Below are 8 point defects in crystals that contain thorium with their outward shift of the neighbours, defect formation energy and maximum shift of a host atom. Each value was computed in the unnamed plane-wave code at the r2SCAN level.

| crystal | crystal structure | defect | mean outward shift of neighbours (Å) | defect formation energy (eV) | max. shift of a host atom (Å) |
|---|---|---|---|---|---|
| ThNa2F6 | P-62m | Th-on-Na antisite, cell of 27 atoms | 0.21 | 3.47 | 0.779 |
| ThGaRh | P-62m | Th-on-Rh antisite (next to 6 Ga and 3 Th), cell of 27 atoms | 0.21 | 4.13 | 0.326 |
| Th3LaZn2 | Fmm2 | La vacancy, cell of 23 atoms | −0.04 | 2.48 | 0.254 |
| ThRu2Ge2 | I4/mmm | Th vacancy, cell of 24 atoms | 0.01 | 4.96 | 0.066 |
| ThCu2Si2 | I4/mmm | Cu vacancy, cell of 24 atoms | −0.05 | 0.95 | 0.055 |
| ThLuAl6 | P-6m2 | Al vacancy (12-fold site), cell of 23 atoms | 0.00 | 1.72 | 0.045 |
| ThGeSe | I4/mmm | Ge-on-Se antisite, cell of 30 atoms | 0.02 | 3.33 | 0.043 |
| ThCoSi3 | I4mm | Co vacancy, cell of 24 atoms | −0.02 | 2.93 | 0.042 |

The defect formation energy spans from 0.95 eV for the Cu vacancy in ThCu2Si2 to 4.96 eV for the Th vacancy in ThRu2Ge2. A higher defect formation energy usually goes with a larger outward shift of the neighbours in this table. Compare the Th vacancy in ThRu2Ge2 and the Th-on-Na antisite in ThNa2F6. The Th vacancy in ThRu2Ge2 has the higher defect formation energy, 4.96 eV against 3.47 eV. Its outward shift of the neighbours, 0.01 Å, is still smaller than the 0.21 Å of the Th-on-Na antisite in ThNa2F6. Each defect is neutral. Its energy counts atoms as exchanged with the pure elements.